**Calculated formation energy and maximum zone-centre phonon frequency without LO shift of crystals of space group P4/mmm**

The table below lists the formation energy and maximum zone-centre phonon frequency without LO shift of 12 crystals of space group P4/mmm, all calculated with MACE-MPA-0 in MACE 0.3.16. Bear in mind that these calculations cannot show whether every one of these crystals can be made. Some of them exist only on paper.

| crystal | formation energy (eV/atom) | max. phonon at Γ, no LO shift (cm⁻¹) |
|---|---|---|
| CsScHf2O6 | -3.029 | 841.2 |
| Ca2HfTiO6 | -3.301 | 823.6 |
| ScTaCd2O6 | -2.259 | 760.7 |
| ZrTiGe2O6 | -2.091 | 747.2 |
| Ti2AlBiO6 | -2.139 | 675.3 |
| CaRuSO2 | -1.329 | 633.7 |
| KLaHf2S6 | -1.595 | 412.1 |
| Ti2AlCo | -0.302 | 390.8 |
| Al4CoIr | -0.559 | 365.1 |
| NbAlRu2 | -0.569 | 349.9 |
| LaTiTeO2 | -1.881 | 319.1 |
| K2HgSnBr6 | -1.184 | 132.3 |

Of the crystals in the table, Ti2AlCo has the highest formation energy, at -0.302 eV/atom, and Ca2HfTiO6 has the lowest, at -3.301 eV/atom. Broadly speaking, where the formation energy is higher, the maximum zone-centre phonon frequency without LO shift is lower. Compare Ti2AlCo with LaTiTeO2. Although Ti2AlCo has the higher formation energy of the two (-0.302 eV/atom and -1.881 eV/atom), its maximum zone-centre phonon frequency without LO shift of 390.8 cm⁻¹ is higher than the 319.1 cm⁻¹ of LaTiTeO2. The same thing happens with Al4CoIr and K2HgSnBr6. Although Al4CoIr has a higher formation energy than K2HgSnBr6 (-0.559 eV/atom versus -1.184 eV/atom), its maximum zone-centre phonon frequency without LO shift is higher (365.1 cm⁻¹ versus 132.3 cm⁻¹). The 7 crystals that contain oxygen have a mean formation energy of -2.290 eV/atom, while the rest have a mean of -0.842 eV/atom.